Table of change in volume per atom and density of states near the Fermi level for point defects in crystals that contain carbon

Each row is one of 17 point defects in crystals that contain carbon. The columns give the change in volume per atom and density of states near the Fermi level. These are calculated values (PBE, VASP).

```
crystal,crystal structure,defect,change in volume (%),DOS within 0.4 eV of the Fermi level (states/eV per atom)
NbSiC2,P6_3mc,"Bi-doped, cell of 32 atoms",4.11,0.4
Si6GeC,P3m1,"Sb-doped, cell of 32 atoms",2.54,0.1
Ti3AlC2,P6_3/mmc,25% B,2.24,0.5
Ta3Nb2C5,I4/mmm,20% B,1.55,0.3
YNi2B2C,I4/mmm,25% Mn,1.48,0.4
TaVC2,P4/mmm,12.5% W,0.81,0.5
Ti3WC4,R-3m,6.25% B,0.66,0.3
LaB5C,P4mm,"N-doped, cell of 28 atoms",0.25,0.3
Ti2CN,Imm2,25% O,0.11,0.6
Si4C,C2/m,4.17% P,0.10,0.3
Si3GeC2,Pm,"As-doped, cell of 24 atoms",0.10,0.1
TaNbC2,P-6m2,6.25% O,-0.08,0.4
ZrTa2C3,C2/m,16.7% Sc,-0.34,0.3
HfTiC2,R-3m,"N-doped, cell of 28 atoms",-0.40,0.2
TaSiC2,P6_3mc,6.25% N,-0.62,0.4
ZrHfCN,P3m1,11.1% W,-1.29,0.3
ZrTa4C5,R-3m,25% W,-1.33,0.3
```

Plot density of states near the Fermi level against change in volume per atom for these crystals. The points show no clear pattern.